LDA calculations in GPAW 26.7.0 gave the ionisation energy and minimum direct gap listed here for 9 films that contain oxygen. The crystal structures had been relaxed with PBE beforehand.

```json
[
  {"crystal": "Y2Te2O(11-20)", "crystal structure": "P-6m2", "film": "8.0 Å", "ionisation energy (eV)": 4.495, "minimum direct gap (eV)": 0.912},
  {"crystal": "LiO(11-20)", "crystal structure": "P6_3/mmc", "film": "7.9 Å", "ionisation energy (eV)": 4.828, "minimum direct gap (eV)": 1.756},
  {"crystal": "Bi2SeO2(101)", "crystal structure": "I4/mmm", "film": "11.2 Å", "ionisation energy (eV)": 4.864, "minimum direct gap (eV)": 1.392},
  {"crystal": "ZrO2(100)", "crystal structure": "P4_2/nmc", "film": "9.1 Å", "ionisation energy (eV)": 5.564, "minimum direct gap (eV)": 2.863},
  {"crystal": "ZnO(10-10)", "crystal structure": "wurtzite", "film": "11.4 Å", "ionisation energy (eV)": 6.242, "minimum direct gap (eV)": 0.867},
  {"crystal": "ZrHfO4(010)", "crystal structure": "P2_1/m", "film": "3.6 Å", "ionisation energy (eV)": 6.577, "minimum direct gap (eV)": 3.679},
  {"crystal": "Li2WGeO6(11-20)", "crystal structure": "R-3", "film": "10.1 Å", "ionisation energy (eV)": 6.885, "minimum direct gap (eV)": 2.089},
  {"crystal": "HfO2(010)", "crystal structure": "Pca2_1", "film": "10.1 Å", "ionisation energy (eV)": 7.475, "minimum direct gap (eV)": 3.413},
  {"crystal": "YNbO4(001)", "crystal structure": "P2/c", "film": "5.3 Å", "ionisation energy (eV)": 7.578, "minimum direct gap (eV)": 3.781}
]
```

Where the minimum direct gap was larger, the ionisation energy was mostly higher too. Against this tendency, LiO(11-20) had a larger minimum direct gap than ZnO(10-10) (1.756 eV and 0.867 eV) but a lower ionisation energy (4.828 eV and 6.242 eV). Of the crystals listed, YNbO4(001) had the highest ionisation energy, 7.578 eV, and Y2Te2O(11-20) the lowest ionisation energy, 4.495 eV.